## Computed formation energy and volume per atom, crystals that contain praseodymium

We calculate the formation energy and volume per atom of 11 crystals that contain praseodymium with PBE, using VASP, and collect the results in the table below.

```
crystal,structure,formation energy (eV/atom),volume per atom (Å³)
Pr2Nd2Cr2As5,P-3m1,-1.046,24.8
PrFe2Se4,Cccm,-1.034,23.9
PrAuSn,P6_3/mmc,-0.814,26.1
Pr3CoGe3,C2/m,-0.701,23.3
Pr3Ni3Bi4,I-43d,-0.586,24.3
Pr6Ga16Ni6Ir,Fm-3m,-0.486,17.9
PrFe6Si6,P6/mmm,-0.393,13.1
PrTb2Ni3,Pnma,-0.388,20.8
PrGa3Fe,P4/mmm,-0.370,18.6
PrCoPd,Cmcm,-0.287,20.6
Pr2MgNi9,R3m,-0.281,14.4
```

- The formation energy ranges from -1.046 eV/atom for Pr2Nd2Cr2As5 to -0.281 eV/atom for Pr2MgNi9.
- Crystals with a higher formation energy mostly have a smaller volume per atom.
- The tendency does not hold for PrCoPd and PrFe6Si6. With -0.287 eV/atom against -0.393 eV/atom, PrCoPd has the higher formation energy, yet its volume per atom (20.6 Å³) is larger than that of PrFe6Si6 (13.1 Å³).
- We see the same break for PrTb2Ni3 compared with Pr6Ga16Ni6Ir. The formation energy of PrTb2Ni3 is higher, at -0.388 eV/atom against -0.486 eV/atom for Pr6Ga16Ni6Ir, while its volume per atom is larger, at 20.8 Å³ against 17.9 Å³.
- With -0.393 eV/atom and -0.388 eV/atom, PrFe6Si6 and PrTb2Ni3 hardly differ in formation energy. Their volumes per atom, 13.1 Å³ and 20.8 Å³, differ clearly.